Crystals that contain barium and their calculated volume per atom, minimum direct gap and density

For 14 crystals that contain barium, the volume per atom, minimum direct gap and density given below were calculated at the LDA level using Quantum ESPRESSO 7.5. The mean atomic mass requires no calculation beyond the formula and is given for reference. Calculations of this kind do not establish whether all of these crystals can be made, and some of them exist only on paper.

<table>
<tr><th>crystal</th><th>structure</th><th>volume per atom (Å³)</th><th>mean atomic mass (u)</th><th>minimum direct gap (eV)</th><th>density (g/cm³)</th></tr>
<tr><td>Ba2SbCl</td><td>R-3m</td><td>36.2</td><td>107.97</td><td>0.708</td><td>5.0</td></tr>
<tr><td>BaBeTe2</td><td>P3m1</td><td>33.8</td><td>100.39</td><td>1.018</td><td>4.9</td></tr>
<tr><td>BaBeSe2</td><td>P3m1</td><td>27.4</td><td>76.07</td><td>1.440</td><td>4.6</td></tr>
<tr><td>BaAu2Se4</td><td>I4_1/a</td><td>26.3</td><td>121.02</td><td>0.534</td><td>7.6</td></tr>
<tr><td>BaO</td><td>P6_3/mmc</td><td>23.8</td><td>76.66</td><td>2.013</td><td>5.4</td></tr>
<tr><td>BaGaSiH</td><td>P3m1</td><td>19.4</td><td>59.04</td><td>0.908</td><td>5.1</td></tr>
<tr><td>BaZr2PbO6</td><td>Cm</td><td>14.2</td><td>62.30</td><td>3.744</td><td>7.3</td></tr>
<tr><td>Ba2CaWO6</td><td>I4/m</td><td>14.1</td><td>59.46</td><td>3.001</td><td>7.0</td></tr>
<tr><td>BaZr2PbO6</td><td>Cmmm</td><td>14.0</td><td>62.30</td><td>3.340</td><td>7.4</td></tr>
<tr><td>BaSnO3</td><td>cubic perovskite</td><td>13.7</td><td>60.81</td><td>1.523</td><td>7.4</td></tr>
<tr><td>BaHf2PbO6</td><td>P4/mmm</td><td>13.6</td><td>79.75</td><td>3.690</td><td>9.7</td></tr>
<tr><td>Ba2ScTaO6</td><td>P4/mmm</td><td>13.5</td><td>59.66</td><td>1.101</td><td>7.3</td></tr>
<tr><td>Ba2HfTiO6</td><td>Fm-3m</td><td>13.1</td><td>59.70</td><td>2.489</td><td>7.6</td></tr>
<tr><td>BaTiO3</td><td>cubic perovskite</td><td>12.2</td><td>46.64</td><td>1.893</td><td>6.3</td></tr>
</table>

In general, the mean atomic mass is higher where the volume per atom is larger, although the trend is not strict. The tendency does not hold for BaGaSiH and BaHf2PbO6. Although BaGaSiH has a larger volume per atom (19.4 Å³, against 13.6 Å³ for BaHf2PbO6), its mean atomic mass of 59.04 u is lower than the 79.75 u of BaHf2PbO6. The largest volume per atom in the table belongs to Ba2SbCl (36.2 Å³). The smallest belongs to BaTiO3 (12.2 Å³). For the 9 crystals that contain oxygen, the volume per atom averages 14.7 Å³. The remaining crystals average 28.6 Å³.